Calculated lattice parameter a and density of crystals of space group P-31m that contain oxygen

For this exercise I calculated the lattice parameter a and density of 12 crystals of space group P-31m that contain oxygen with SevenNet-0, running SevenNet, and collected the results in the table below. The mean atomic mass in the table is not a result of the calculations. It follows from the formula alone.

| crystal | a (Å) | mean atomic mass (u) | density (g/cm³) |
|---|---|---|---|
| NiAs2O6 | 4.8414 | 33.84 | 5.485 |
| Sn6O | 5.8770 | 104.04 | 7.397 |
| NiP2O6 | 4.5012 | 24.07 | 4.483 |
| Na5Pb2O6 | 6.0802 | 48.10 | 5.002 |
| NiSb2O6 | 5.2154 | 44.25 | 6.202 |
| CaSb2O6 | 5.3145 | 42.18 | 5.035 |
| MnAs2O6 | 4.8847 | 33.42 | 5.041 |
| BaSb2O6 | 5.3938 | 52.98 | 5.375 |
| Au5Pb2O6 | 6.1713 | 115.02 | 11.557 |
| Ag5Pb2O6 | 6.0612 | 80.75 | 8.396 |
| ZrGe2O6 | 4.9328 | 36.94 | 5.670 |
| PbSb2O6 | 5.3805 | 60.75 | 6.605 |

The largest lattice parameter a in the table belongs to Au5Pb2O6 (6.1713 Å), the smallest to NiP2O6 (4.5012 Å). I see a tendency for lattice parameter a and mean atomic mass to go up together, with some exceptions. Not every pair fits. The mean atomic mass of Na5Pb2O6 is lower than that of Sn6O (48.10 u against 104.04 u), although the lattice parameter a of Na5Pb2O6 is larger (6.0802 Å against 5.8770 Å). I find a steady rise in the lattice parameter a along NiP2O6 4.5012 Å, NiAs2O6 4.8414 Å, NiSb2O6 5.2154 Å, a series in which just one element moves down a group. Averaged over the 4 crystals that contain lead, the lattice parameter a is 5.9233 Å, against 5.1201 Å for the rest.